## Crystals that contain oxygen: minimum direct gaps

The following table holds calculated values. It gives the minimum direct gaps for 10 crystals that contain oxygen. The calculations used MS2 in VASP. The geometries come from an earlier relaxation with r2SCAN, a separate method. The formula of each crystal gives its mean atomic mass. No calculation is involved in that value.

\begin{tabular}{lrr}
\hline
crystal & minimum direct gap (eV) & mean atomic mass (u) \\
\hline
Mg4SiGeO8 (P3m1) & 4.421 & 23.3 \\
Ca2ScNbO6 (P4/mmm) & 1.589 & 31.4 \\
CaCo2O4 (spinel) & 2.327 & 31.7 \\
KBrO3 (R3m) & 4.035 & 33.4 \\
Zn2SnO4 (Pbam) & 1.534 & 44.8 \\
Y2O3 (R-3c) & 4.825 & 45.2 \\
BaCaZr2O6 (P4/mmm) & 3.614 & 45.6 \\
GaAgO2 (P3m1) & 1.473 & 52.4 \\
Ba2GeO4 (I4/mmm) & 3.264 & 58.8 \\
Hf2N2O (C2/m) & 2.459 & 80.2 \\
\hline
\end{tabular}

- No clear link between the mean atomic mass and the minimum direct gap appears in this table.
- Zn2SnO4 and BaCaZr2O6 have nearly the same mean atomic mass, 44.8 u and 45.6 u. Their minimum direct gap differs clearly, with 1.534 eV against 3.614 eV.
- No crystal in the table has a minimum direct gap above that of Y2O3, which is 4.825 eV. None has a minimum direct gap below that of GaAgO2, which is 1.473 eV.